Crystals of space group I4_1/amd: basal-plane product of resistivity and mean free path, c-axis phonon-limited resistivity at 300 K and density

This table brings together 13 crystals of space group I4_1/amd and their basal-plane product of resistivity and mean free path, c-axis phonon-limited resistivity at 300 K and density. The numbers come from PBEsol calculations run in the unnamed code.

| crystal | basal-plane product of resistivity and mean free path (×10⁻¹⁶ Ω m²) | c-axis phonon-limited resistivity at 300 K (μΩ cm) | density (g/cm³) |
|---|---|---|---|
| PtRh | 3.62 | 9 | 17.354 |
| CuPt | 13.36 | 13 | 16.055 |
| TaB2 | 5.84 | 9 | 12.433 |
| NbB2 | 6.09 | 9 | 6.979 |
| LaGe2 | 18.85 | 25 | 6.760 |
| LaGa2 | 15.24 | 90 | 6.694 |
| LiAg | 11.99 | 5 | 6.135 |
| NbAl | 18.42 | 15 | 6.030 |
| LaSi2 | 12.28 | 20 | 5.134 |
| Ti2N | 15.94 | 38 | 4.927 |
| TiAl | 25.89 | 23 | 3.893 |
| Sc2O | 18.79 | 46 | 3.879 |
| SrSi2 | 21.73 | 48 | 3.614 |

No crystal here goes above the density of PtRh, which is 17.354 g/cm³, or below that of SrSi2, which is 3.614 g/cm³. As a rule of thumb, the basal-plane product of resistivity and mean free path tends to be smaller where the density is higher. There are exceptions.

Not every crystal fits, though. LaGe2 has a higher density than LaSi2 (6.760 g/cm³ against 5.134 g/cm³), yet a larger basal-plane product of resistivity and mean free path (18.85 ×10⁻¹⁶ Ω m² against 12.28 ×10⁻¹⁶ Ω m²). CuPt is a further exception. Its density is higher than that of NbB2 (16.055 g/cm³ against 6.979 g/cm³), yet its basal-plane product of resistivity and mean free path is larger than that of NbB2 (13.36 ×10⁻¹⁶ Ω m² against 6.09 ×10⁻¹⁶ Ω m²).